## The formation energy, elastic constant C44 and volume per atom of crystals of space group P-3m1 from calculation

Calculations with PET-MAD-S 1.6+D3(BJ) in UPET gave the formation energy, elastic constant C44 and volume per atom for 8 crystals of space group P-3m1, which are tabulated below.

| crystal | formation energy (eV/atom) | C44 (GPa) | volume per atom (Å³) |
|---|---|---|---|
| Sc2AlN3 | -2.010 | 164.7 | 10.130 |
| Sc2InN3 | -1.539 | 113.6 | 11.556 |
| Sc2GaN3 | -1.623 | 111.6 | 10.510 |
| Sr2CaF6 | -4.300 | 38.2 | 15.166 |
| Ga2SeS | -0.757 | 10.1 | 22.852 |
| GaInSe2 | -0.653 | 9.4 | 26.867 |
| Mg3ZnI8 | -1.316 | 6.3 | 33.158 |
| MgZn3I8 | -0.988 | 6.2 | 32.030 |

In general, a larger volume per atom went together with a lower elastic constant C44, although not in every case. The comparison of Sc2InN3 with Sc2GaN3 ran counter to this: a volume per atom of 11.556 Å³ against 10.510 Å³ came with an elastic constant C44 of 113.6 GPa against 111.6 GPa, so the elastic constant C44 of Sc2InN3 was higher. The extremes of the elastic constant C44 were 164.7 GPa for Sc2AlN3 and 6.2 GPa for MgZn3I8.